Calculations with PBE, run in VASP, supply the net spin moment per atom and formation energy of the 13 crystals that contain palladium in the table.

```
crystal,net moment per atom (μB),formation energy (eV/atom)
Nb2VNi2Pd7 (Pmmn),0.044,-0.32
NaNi2PdSb2 (Cmmm),0.000,-0.18
FePdPt (P3m1),1.222,-0.12
MnFePdPt (P4mm),1.954,-0.12
MnFeNi3Pd3 (Amm2),1.198,-0.11
Co3Pd3Sn2 (R-3m),0.549,-0.10
Fe2Co6Ni6PdPt (I4mm),1.284,-0.02
Fe4Co3Pd (Cmmm),2.120,-0.01
Co4Pd (Immm),1.434,0.05
CoNi2Pd (Cmmm),0.857,0.07
Co5Pd3N2 (I4/mmm),0.922,0.07
Fe2Ag3Pd3 (P4mm),0.932,0.11
Cr3Pd3C (I-42d),0.000,0.14
```

Of the crystals in the table, 6 contain iron. Their mean net spin moment per atom is 1.452 μB, against 0.544 μB for the remainder. Knowing the formation energy of a crystal here tells little about its net spin moment per atom.